The table below lists mean nearest-neighbour distance and Fermi velocity for 7 crystals of three elements, calculated with PBEsol in VASP.

\begin{tabular}{lrrr}
\hline
crystal & structure & mean nearest-neighbour distance (Å) & mean Fermi velocity (×10⁵ m/s) \\
\hline
Li2AlAg & Heusler & 2.67 & 10.510 \\
NiIrRu2 & P2/m & 2.62 & 3.868 \\
HfAlW & P-6m2 & 2.71 & 6.150 \\
CuScO2 & P-6m2 & 2.09 & 2.144 \\
LiCd2Ge & F-43m & 2.91 & 9.120 \\
Zr2SiC & R-3m & 2.43 & 5.673 \\
InCuPd2 & Heusler & 2.69 & 8.026 \\
\hline
\end{tabular}

The largest mean nearest-neighbour distance in the table is that of LiCd2Ge, at 2.91 Å, and the smallest is that of CuScO2, at 2.09 Å. A larger mean nearest-neighbour distance mostly goes together with a higher Fermi velocity in this table. One departure from this concerns HfAlW and Li2AlAg. Although the mean nearest-neighbour distance of HfAlW is larger, at 2.71 Å against 2.67 Å, its Fermi velocity is lower, at 6.150 ×10⁵ m/s against 10.510 ×10⁵ m/s.